# Calculated mean nearest-neighbour distance, electron affinity and surface energy of films with (110) faces

Calculations with PBEsol, performed in Quantum ESPRESSO 7.5, provide the mean nearest-neighbour distance, electron affinity and surface energy of the 11 films with (110) faces gathered in the following table.

| crystal | crystal structure | film | mean nearest-neighbour distance (Å) | electron affinity (eV) | surface energy (J/m²) |
|---|---|---|---|---|---|
| HfTiO4(110) | Pmc2_1 | 10.7 Å | 1.87 | 4.24 | 0.5 |
| TaCrO4(110) | I4_1md | 7.0 Å | 1.90 | 5.32 | 1.4 |
| YScN2(110) | P4/mmm | 4.7 Å | 2.17 | 2.56 | 1.0 |
| BP(110) | zinc blende | 16.0 Å | 1.94 | 5.20 | 2.2 |
| MgSe(110) | zinc blende | 10.5 Å | 2.53 | 3.53 | 0.5 |
| GaN(110) | zinc blende | 20.7 Å | 1.93 | 4.26 | 1.9 |
| ZrSiO4(110) | F-43m | 5.8 Å | 1.67 | 4.16 | 1.4 |
| ZnBeO2(110) | I-42d | 9.0 Å | 1.69 | 3.64 | 1.2 |
| CsCl(110) | CsCl type | 17.2 Å | 3.48 | 0.92 | 0.2 |
| Ba2LiReO6(110) | Fm-3m | 5.7 Å | 2.01 | 3.24 | 0.6 |
| LiCl(110) | rock salt | 9.0 Å | 2.43 | 1.54 | 0.4 |

A higher surface energy generally goes along with a larger electron affinity in this set. Among the departures from this tendency is YScN2(110). Its surface energy of 1.0 J/m² exceeds the 0.5 J/m² of HfTiO4(110), whereas its electron affinity (2.56 eV) is smaller than the 4.24 eV found for HfTiO4(110). At one end of the range stands TaCrO4(110), with an electron affinity of 5.32 eV, and at the other CsCl(110), with 0.92 eV.